We calculated the maximum atomic spin moment and density of states near the Fermi level of 9 films that contain cobalt with revPBE in GPAW, and the table collects the results. The geometries come from an earlier relaxation with PBE.

```
crystal,crystal structure,film,max. spin moment of an atom (μB),DOS within 0.2 eV of the Fermi level (states/eV per atom)
Co4Ir(100),C2/m,3.6 Å,1.880,1.502
Co2NiIr(110),Pmmm,4.2 Å,1.860,1.448
Co2B(101),I4/mcm,8.1 Å,1.322,1.169
TiCo2Pt(110),–,"8 Å, Pt at the surface",1.631,1.100
FeCo2Ni2Pd(001),–,"12 Å, Pd at the surface",2.746,1.028
Co5Pd2(0001),–,"14 Å, Pd at the surface",1.849,1.023
FeCoNi(001),–,"12 Å, Fe at the surface",2.870,0.903
MnCo2Pd(110),P4mm,7.8 Å,3.903,0.864
TiCo(110),–,"8 Å, Ti at the surface",0.683,0.789
```

MnCo2Pd(110) has the largest maximum atomic spin moment in the table, 3.903 μB, and TiCo(110) the smallest, 0.683 μB. In this table, the maximum atomic spin moment and the density of states near the Fermi level show no clear relation. A mean maximum atomic spin moment of 2.833 μB holds for the 3 crystals that contain palladium, against 1.708 μB for the rest. With maximum atomic spin moments of 1.860 μB and 1.849 μB, Co2NiIr(110) and Co5Pd2(0001) are almost equal in this respect. Their densities of states near the Fermi level, 1.448 states/eV per atom and 1.023 states/eV per atom, are not.